This table gives the density, maximum zone-centre phonon frequency without LO shift and volume per atom of 12 crystals of space group Cmmm, as obtained from PET-MAD-S 1.6+D3(BJ) calculations carried out in UPET.

```
crystal      density (g/cm³)  max. phonon at Γ, no LO shift (cm⁻¹)  volume per atom (Å³)
Cs2Ca2BrCl5              3.1                                   283                31.913
SiGeSn2O8                6.3                                   839                10.197
AuBiF4                   7.1                                   430                18.861
ZnCdH2F2                 5.3                                  1480                11.451
InAuF4                   6.5                                   528                16.602
ZrTiO4                   4.9                                   801                11.534
SrZnH2F2                 3.7                                  1336                14.431
HfSnO4                   8.2                                   786                12.248
SiSn2PbO8                7.4                                   796                11.269
ZnCdF4                   5.3                                   507                13.224
AuBiBr4                  6.1                                   184                33.097
TaBiF8                   6.8                                   698                13.197
```

The volume per atom ranges from 10.197 Å³ for SiGeSn2O8 to 33.097 Å³ for AuBiBr4. In most cases, a larger volume per atom goes together with a lower maximum zone-centre phonon frequency without LO shift.

A comparison of SrZnH2F2 with HfSnO4 runs against this tendency: SrZnH2F2 has a larger volume per atom (14.431 Å³ against 12.248 Å³), and yet its maximum zone-centre phonon frequency without LO shift, 1336 cm⁻¹, is higher than the 786 cm⁻¹ of HfSnO4. Here, too, the tendency does not hold for ZnCdH2F2 compared with SiGeSn2O8. With 11.451 Å³, ZnCdH2F2 has the larger volume per atom of the two (against 10.197 Å³ for SiGeSn2O8), but its maximum zone-centre phonon frequency without LO shift, 1480 cm⁻¹, is higher than that of SiGeSn2O8, 839 cm⁻¹. Although the volume per atom of ZnCdH2F2 (11.451 Å³) is close to that of SiSn2PbO8 (11.269 Å³), the two differ clearly in maximum zone-centre phonon frequency without LO shift, with 1480 cm⁻¹ and 796 cm⁻¹. Averaged over the 3 crystals that contain gold, the volume per atom is 22.853 Å³. For the others, the mean is 14.385 Å³.